Calculated density and mean nearest-neighbour distance of crystals of space group R-3m that contain sulfur

For 8 crystals of space group R-3m that contain sulfur, density and mean nearest-neighbour distance were computed. The method was MACE-MPA-0, and the program was MACE 0.3.16. The table shows the results. The mean atomic mass comes from the formula, not from the calculations.

```
crystal   mean atomic mass (u)  density (g/cm³)  mean nearest-neighbour distance (Å)
Pb7Se5S2                 136.4            7.713                               3.0718
Pb5Se2S3                 129.0            7.535                               3.0440
LuTlS2                   110.9            7.222                               2.8428
TlBiS2                   119.4            7.064                               2.9605
AgSbS2                    73.4            5.586                               2.7941
Sn2Se3S                   84.4            5.206                               2.6906
CdSn3S4                   74.6            5.163                               2.8680
Na2Li2SO                  18.0            1.766                               2.4057
```

Crystals with a larger mean nearest-neighbour distance mostly have a higher mean atomic mass as well. AgSbS2 and Sn2Se3S break the trend. The mean nearest-neighbour distance is larger for AgSbS2 (2.7941 Å) than for Sn2Se3S (2.6906 Å). The mean atomic mass is lower for AgSbS2 (73.4 u) than for Sn2Se3S (84.4 u).